# Table of net spin moment per atom and bulk modulus for crystals of two elements

Calculations with PBE in VASP 6.6.1 gave the net spin moment per atom and bulk modulus of 6 crystals of two elements, which the table reports. The column of mean atomic mass is derived from the formula alone.

| crystal | structure | net moment per atom (μB) | mean atomic mass (u) | bulk modulus (GPa) |
|---|---|---|---|---|
| NiIr3 | Cu3Au type | 0.391 | 158.84 | 300.80 |
| MnSe | I-4m2 | 0.000 | 66.95 | 47.44 |
| FeAg3 | Cu3Au type | 0.737 | 94.86 | 97.91 |
| CoCl2 | I-42d | 1.000 | 43.28 | 7.28 |
| Fe3Sn | Cu3Au type | 1.744 | 71.56 | 124.22 |
| PrP | rock salt | 0.991 | 85.94 | 62.52 |

Crystals with a higher mean atomic mass tend to have a higher bulk modulus. The tendency does not hold for FeAg3 compared with Fe3Sn. Although the mean atomic mass of FeAg3 is higher, at 94.86 u against 71.56 u, its bulk modulus of 97.91 GPa is lower than the 124.22 GPa of Fe3Sn. In the table, the bulk modulus of NiIr3 (300.80 GPa) is the highest, and that of CoCl2 (7.28 GPa) the lowest.